# Volume per atom, density and band gap across crystals that contain aluminium

Using GPAW 26.7.0 with WC, we computed the volume per atom, density and band gap of 10 crystals that contain aluminium. The table summarizes the results. The mean atomic mass column is taken from the formulas rather than computed.

| crystal | structure | volume per atom (Å³) | density (g/cm³) | mean atomic mass (u) | band gap (eV) |
|---|---|---|---|---|---|
| Al2GaSb3 | P3m1 | 28.94 | 4.676 | 81.5 | 0.518 |
| AlSn | P6_3/mmc | 28.24 | 4.283 | 72.8 | 0.000 |
| Al3SbAs2 | P3m1 | 24.90 | 3.918 | 58.8 | 0.687 |
| Al3GaAs3P | Cm | 22.32 | 3.780 | 50.8 | 1.312 |
| Al2TeC | I-42d | 18.54 | 4.335 | 48.4 | 0.630 |
| Al5W | P6_322 | 15.23 | 5.793 | 53.1 | 0.000 |
| Al4CuRu | I422 | 15.18 | 4.969 | 45.4 | 0.000 |
| LiAl2Rh | Heusler | 13.56 | 5.014 | 41.0 | 0.000 |
| Mn3AlC | Pm-3m | 10.74 | 6.300 | 40.8 | 0.000 |
| AlN | zinc blende | 10.54 | 3.229 | 20.5 | 3.209 |

Crystals with a larger band gap tend to have a lower density. Al2GaSb3 runs against this trend: its band gap is larger than that of AlSn (0.518 eV against 0.000 eV), yet its density, at 4.676 g/cm³, is higher than the 4.283 g/cm³ of AlSn.

As is usual for WC, the calculated band gaps are likely smaller than measured ones.